### Band gaps of crystals that contain barium from calculation

We calculated the band gaps of 10 crystals that contain barium with LDA, using PySCF 2.15.1, and collect the results in the table below. Prior to these calculations, the crystal structures were relaxed with r2SCAN. The mean atomic mass is determined by the composition and is therefore not an outcome of the calculations.

```
crystal     structure  band gap (eV)  mean atomic mass (u)
BaO2             Pnma          3.392                    56
BaZrO3         I4/mcm          2.960                    55
Ba2HfTiO6        P4mm          2.340                    60
BaO2           I4/mmm          1.964                    56
BaO         rock salt          1.903                    77
Ba2CuSe3          P-6          0.000                    96
BaSbPO2        P4/mmm          0.000                    64
Ba2CuAuAs2      P-6m2          0.000                   114
Ba3Ge2Pb7        C2/m          0.000                   167
Ba3Ge7Pb2        C2/m          0.000                   111
```

The band gap and the mean atomic mass are inversely correlated: where the band gap is larger, the mean atomic mass is usually lower. Comparing BaO2 (Pnma) and BaZrO3 shows a deviation from this behaviour, since BaO2 (Pnma) combines a larger band gap (3.392 eV against 2.960 eV) with a mean atomic mass that is higher (56 u against 55 u).

As is usual for LDA, the calculated band gaps are expected to be smaller than measured ones. Calculations of this kind do not show whether all of these crystals can be made, and some of them exist only on paper.